# Crystals of space group Pm that contain silicon: density of states near the Fermi level and formation energy

Using GPAW 26.7.0 with r2SCAN, we calculated the density of states near the Fermi level and formation energy for 6 crystals of space group Pm that contain silicon. The table shows what came out. The mean atomic mass in the table is not a result of the calculations. It follows directly from the formula.

| crystal | DOS within 0.2 eV of the Fermi level (states/eV per atom) | formation energy (eV/atom) | mean atomic mass (u) |
|---|---|---|---|
| Si4Sn3C | 0.182 | 0.3318 | 60.06 |
| TaSi3Ge2C2 | 0.290 | 0.2674 | 54.31 |
| HfSi3Ge2C2 | 0.080 | 0.0843 | 54.00 |
| Ni3PtSi4 | 0.257 | -0.5110 | 60.44 |
| HfNiIr2Si4 | 0.441 | -0.5244 | 91.75 |
| ZrTi2PtSi4 | 0.517 | -0.6291 | 61.80 |

The density of states near the Fermi level spans from 0.080 states/eV per atom for HfSi3Ge2C2 to 0.517 states/eV per atom for ZrTi2PtSi4. On the whole, the density of states near the Fermi level goes up with the mean atomic mass: where the mean atomic mass is higher, the density of states near the Fermi level tends to be higher too. Not every pair fits. Si4Sn3C has a mean atomic mass of 60.06 u and TaSi3Ge2C2 one of 54.31 u, so the mean atomic mass of Si4Sn3C is higher, but the density of states near the Fermi level of Si4Sn3C is lower: 0.182 states/eV per atom, compared with 0.290 states/eV per atom for TaSi3Ge2C2.

Not every crystal in this set is necessarily one that can be made. Calculations like these do not settle that question, and some of the entries exist only on paper.